Table of longitudinal speed of sound, volume per atom and elastic constant C11 for crystals with the fluorite structure

Listed below are the longitudinal speed of sound, volume per atom and elastic constant C11 of 6 crystals with the fluorite structure. All values were obtained from LDA calculations in SIESTA 5.4.2.

| crystal | longitudinal speed of sound (km/s) | volume per atom (Å³) | C11 (GPa) |
|---|---|---|---|
| BaCl2 | 3.889 | 30.5 | 62.0 |
| PtPb2 | 2.864 | 24.8 | 131.2 |
| BaF2 | 4.565 | 18.6 | 107.9 |
| IrSi2 | 4.969 | 15.0 | 213.3 |
| CoGe2 | 5.101 | 14.3 | 204.6 |
| NiSi2 | 6.926 | 12.9 | 205.5 |

A higher longitudinal speed of sound is mostly accompanied by a smaller volume per atom in this table. One deviation concerns BaCl2 and PtPb2: with 3.889 km/s against 2.864 km/s, BaCl2 has the higher longitudinal speed of sound, yet its volume per atom, 30.5 Å³, is larger than the 24.8 Å³ of PtPb2. The longitudinal speed of sound ranges from 2.864 km/s for PtPb2 to 6.926 km/s for NiSi2.